The following values are calculated, not measured: density of states near the Fermi level, elastic constant C44 and transverse speed of sound for 12 crystals of space group P4/mmm, obtained with PBEsol in SIESTA.

```
crystal   DOS within 0.2 eV of the Fermi level (states/eV per atom)  C44 (GPa)  transverse speed of sound (km/s)
LiBi                                                           0.32      12.09                              1.39
CsBi                                                           0.45      21.36                              1.63
CaCuSe2                                                        0.39       9.59                              1.86
BaSrPCl                                                        0.10      12.85                              2.40
TiTaRu2                                                        0.77      97.79                              2.59
InNi2Cu                                                        0.36     108.62                              2.65
CuGePF                                                         0.16      27.16                              3.03
KRu2BiO6                                                       0.59      68.99                              3.26
SrFeO2                                                         0.46      72.83                              3.77
Nb2SiN                                                         0.60      66.81                              3.84
ZrNbC2                                                         0.31     177.27                              5.27
VMoC2                                                          0.54     164.32                              5.32
```

At the upper end of the elastic constant C44 values is ZrNbC2 with 177.27 GPa. At the lower end is CaCuSe2 with 9.59 GPa. There is a general tendency for the transverse speed of sound to be higher in crystals whose elastic constant C44 is higher, with some departures. This does not hold for InNi2Cu and Nb2SiN. Although the elastic constant C44 of InNi2Cu is higher (108.62 GPa compared with 66.81 GPa), its transverse speed of sound is lower (2.65 km/s compared with 3.84 km/s). TiTaRu2 and CuGePF do not follow the tendency either. For TiTaRu2 the elastic constant C44 is higher (97.79 GPa, as opposed to 27.16 GPa for CuGePF), whereas its transverse speed of sound is lower, 2.59 km/s compared with 3.03 km/s.